We ran PBEsol calculations in the unnamed plane-wave code for 21 sheets that contain indium. The table gives the resulting mean nearest-neighbour distance, band gap and in-plane Young's modulus for each of them.

```
crystal        mean nearest-neighbour distance (Å)  band gap (eV)  in-plane Young's modulus (N/m)
Ga5InTe2Se3S                                  2.46           1.63                            62.8
Ga3In3Te3Se2S                                 2.58           0.28                            50.8
In2Bi2Te5Se                                   2.92           0.55                            49.0
GaInTe2                                       2.68           1.36                            49.0
GaIn5Te2Se3S                                  2.57           1.68                            50.5
Ga4In2Te2Se3S                                 2.47           1.79                            59.8
Ga3In3TeSe2S3                                 2.51           1.94                            61.6
Ga5InSe6                                      2.46           1.94                            66.9
Sc2In2Te2SeS3                                 2.62           0.25                            81.2
Ga2In2TeSe3                                   2.57           1.52                            56.2
In6TeSe3S2                                    2.61           1.65                            50.1
Al4In2TeSe3S2                                 2.43           2.03                            61.6
InSe                                          2.64           1.64                            50.0
Ga2In2Te5Se                                   2.65           0.30                            54.2
GaIn3Se4                                      2.57           1.60                            53.6
LuInAsCl                                      2.77           1.57                            55.4
InSbTe3                                       2.94           0.25                            48.5
InBiSb2Te6                                    2.98           0.36                            49.5
AlIn5TeSe3S2                                  2.53           1.44                            52.2
In6Te2Se3S                                    2.64           1.60                            47.8
Ga3In3Te3SeS2                                 2.57           0.15                            50.8
```

The highest in-plane Young's modulus belongs to Sc2In2Te2SeS3 and the lowest in-plane Young's modulus to In6Te2Se3S, with 81.2 N/m and 47.8 N/m respectively. Crystals with a higher in-plane Young's modulus mostly have a smaller mean nearest-neighbour distance, though the trend is not strict. Compare Sc2In2Te2SeS3 with AlIn5TeSe3S2: the in-plane Young's modulus is higher for Sc2In2Te2SeS3 (81.2 N/m against 52.2 N/m), while the mean nearest-neighbour distance is larger (2.62 Å against 2.53 Å).